# Computed net spin moments per atom: crystals of three elements

The table lists net spin moments per atom for 12 crystals of three elements, calculated with PBE in GPAW. The column of mean atomic mass needs no calculation, since the formula fixes it.

| crystal | structure | net moment per atom (μB) | mean atomic mass (u) |
|---|---|---|---|
| MgCr2O4 | I4_1/amd | 0.00 | 27.5 |
| CaMnN2 | P6_3/mmc | 0.74 | 30.8 |
| TiNbO4 | P2_1/c | 0.14 | 34.1 |
| CuCrO2 | R-3m | 0.75 | 36.9 |
| FeNi3O4 | Pm-3m | 1.25 | 37.0 |
| Ca4MnS5 | P-6m2 | 0.50 | 37.6 |
| ZrFe6Si6 | P6/mmm | 0.58 | 45.8 |
| HfVO4 | P2_1 | 0.17 | 48.9 |
| Cr2AsP | P-6m2 | 1.10 | 52.5 |
| MnFeNi2 | I-4m2 | 1.83 | 57.0 |
| Ta3Fe3S8 | R-3m | 0.57 | 69.1 |
| CoNiW2 | P4/mmm | 0.27 | 121.3 |

Of all entries, MnFeNi2 has the largest net spin moment per atom, at 1.83 μB, and MgCr2O4 the smallest, at 0.00 μB. Here the mean atomic mass and the net spin moment per atom are not clearly related. Although FeNi3O4 and Ca4MnS5 nearly match in mean atomic mass (37.0 u against 37.6 u), their net spin moments per atom are clearly apart, 1.25 μB against 0.50 μB.